## Density of states near the Fermi level and distance to the site's neighbours of point defects in crystals that contain indium

For 11 point defects in crystals that contain indium, the density of states near the Fermi level and distance to the site's neighbours were calculated with PBEsol using GPAW and are given below.

```
crystal     crystal structure                                         defect  DOS within 0.4 eV of the Fermi level (states/eV per atom)  mean distance to neighbours (Å)
BaIn2AgIr                I4mm                     Zn-doped, cell of 25 atoms                                                      0.607                             2.83
InBi                   P4/nmm                                         25% Sn                                                      0.442                             3.19
InSb                    I-4m2  25% Hg, −1% biaxial strain in the (001) plane                                                      0.421                             3.02
In2GeTe4                    –                                  25% Cl, sheet                                                      0.406                             3.03
In2Pt            antifluorite                                       6.25% Mg                                                      0.399                             2.76
ScInCu2               Heusler                     Pt-doped, cell of 32 atoms                                                      0.389                             2.77
In2Cu3Pd3                Pmm2                                       16.7% Au                                                      0.317                             2.74
KGa2In2                I4/mmm                                         10% Al                                                      0.305                             2.79
Nb4InC3              P6_3/mmc                                       12.5% Zr                                                      0.263                             2.30
InBP2                     R3m                      S-doped, cell of 28 atoms                                                      0.190                             1.90
Ga2InSbAs2               P3m1                                         25% Cd                                                      0.159                             2.73
```

The highest density of states near the Fermi level in the table is found for Zn-doped BaIn2AgIr (0.607 states/eV per atom), the lowest for Ga2InSbAs2 with 25% Cd (0.159 states/eV per atom). A general tendency is observed for the distance to the site's neighbours and the density of states near the Fermi level to rise together. One departure is seen for In2GeTe4 with 25% Cl, whose distance to the site's neighbours of 3.03 Å is larger than the 2.83 Å of Zn-doped BaIn2AgIr, while its density of states near the Fermi level of 0.406 states/eV per atom is lower than the 0.607 states/eV per atom of Zn-doped BaIn2AgIr. KGa2In2 with 10% Al and In2Pt with 6.25% Mg constitute a further case that runs counter to the tendency. The distance to the site's neighbours is larger for KGa2In2 with 10% Al, at 2.79 Å versus 2.76 Å, whereas the density of states near the Fermi level is lower for KGa2In2 with 10% Al (0.305 states/eV per atom) than for In2Pt with 6.25% Mg (0.399 states/eV per atom). Zn-doped BaIn2AgIr and KGa2In2 with 10% Al have nearly the same distance to the site's neighbours (2.83 Å and 2.79 Å), but clearly different values of density of states near the Fermi level (0.607 states/eV per atom and 0.305 states/eV per atom).